# Sheets that contain platinum: effective electron mass and energy above the bulk

The table lists the effective electron mass and energy above the bulk of 6 sheets that contain platinum. All values were calculated with PBE+D3(BJ) in VASP 6.6.1.

| crystal | form | electron mass (mₑ) | energy above the bulk (J/m²) |
|---|---|---|---|
| PtO2 | 4 layers | 0.915 | 0.479 |
| PtSnSe2S2 | 3 layers | 0.910 | 0.494 |
| HfPt3Se5S3 | single layer | 0.522 | 0.500 |
| PtSnSe3S | single layer | 0.480 | 0.486 |
| HfPtSe3S | 2 layers | 0.402 | 0.506 |
| PtS2 | single layer | 0.395 | 0.571 |

Crystals with a larger effective electron mass mostly have a lower energy above the bulk. Compare PtSnSe2S2 with PtSnSe3S. The effective electron mass is larger for PtSnSe2S2 (0.910 mₑ against 0.480 mₑ). The energy above the bulk is higher for PtSnSe2S2 (0.494 J/m² against 0.486 J/m²). This runs against the tendency. PtS2 has the highest energy above the bulk in the table, at 0.571 J/m². PtO2 has the lowest, at 0.479 J/m².